For 14 crystals that contain antimony, the table lists density of states near the Fermi level, Drude plasma energy, volume per atom and product of resistivity and mean free path as calculated at the PBEsol level in the unnamed code.

```
crystal               DOS within 0.2 eV of the Fermi level (states/eV per atom)  Drude plasma energy (eV)  volume per atom (Å³)  resistivity × mean free path (×10⁻¹⁶ Ω m²)
Ga2SbAsN2 (P3m1)                                                           0.15                      2.99                  17.1                                        35.8
Cu2AgSb (P-6m2)                                                            0.46                      7.61                  17.3                                         7.9
Ir2Sb (antifluorite)                                                       0.33                      6.80                  18.0                                        10.5
Al2SbP (R-3m)                                                              0.36                      6.66                  19.3                                        11.0
AuPd2SnSb (P3m1)                                                           0.39                      5.38                  19.4                                        12.8
NiSnSb (Pmn2_1)                                                            0.31                      4.79                  20.3                                        17.1
GaInSbN (R3m)                                                              0.21                      3.02                  21.4                                        34.0
AgSb (WC type)                                                             0.40                      8.39                  22.1                                         8.8
CaCu2Sb2 (P-3m1)                                                           0.36                      4.24                  22.2                                        18.5
PtSnSb (Pmn2_1)                                                            0.32                      4.77                  23.1                                        18.3
ZnInSb (P4/nmm)                                                            0.36                      5.78                  24.0                                        14.4
LaAl2Sb2 (P-3m1)                                                           0.62                      4.86                  26.1                                        13.4
Mg2Sb (antifluorite)                                                       0.66                      6.44                  26.8                                         9.4
SnSb (I4mm)                                                                0.34                      7.11                  29.3                                        13.2
```

Of all entries, Mg2Sb shows the highest density of states near the Fermi level (0.66 states/eV per atom) and Ga2SbAsN2 the lowest (0.15 states/eV per atom). On the whole, the product of resistivity and mean free path falls as the density of states near the Fermi level rises, though not for every pair. The tendency does not hold for LaAl2Sb2 and Ir2Sb. Although LaAl2Sb2 has the higher density of states near the Fermi level, 0.62 states/eV per atom compared with 0.33 states/eV per atom, its product of resistivity and mean free path of 13.4 ×10⁻¹⁶ Ω m² is larger than the 10.5 ×10⁻¹⁶ Ω m² of Ir2Sb. Calculations of this kind do not show whether all of these crystals can be made, and some of them exist only on paper.